**Crystals that contain bromine, calculated band gaps**

VASP 6.6.1 calculations with PW91 gave the band gaps of the 9 crystals that contain bromine tabulated below. All calculations use structures relaxed earlier with PBE. The mean atomic mass is not calculated but follows from the formula.

| crystal | mean atomic mass (u) | band gap (eV) |
|---|---|---|
| Hg2PBr (R3m) | 128.01 | 0.000 |
| ZrBrCl (P4/nmm) | 68.86 | 0.000 |
| Sc2Ni2Br3N3 (P-6m2) | 48.90 | 0.000 |
| Tl12Br8NF (P4/m) | 142.04 | 1.036 |
| K2SnBr6 (P4/mnc) | 75.15 | 1.563 |
| K2SnBr6 (P2_1/c) | 75.15 | 1.802 |
| RbTl5BrCl5 (Pmmm) | 113.71 | 2.607 |
| CsPbBr3 (Pnma) | 115.96 | 2.876 |
| CsCdBr3 (P6_3/mmc) | 97.01 | 2.917 |

In this table, the mean atomic mass does not follow the band gap in any clear way.

Band gaps from PW91 usually fall short of measured values.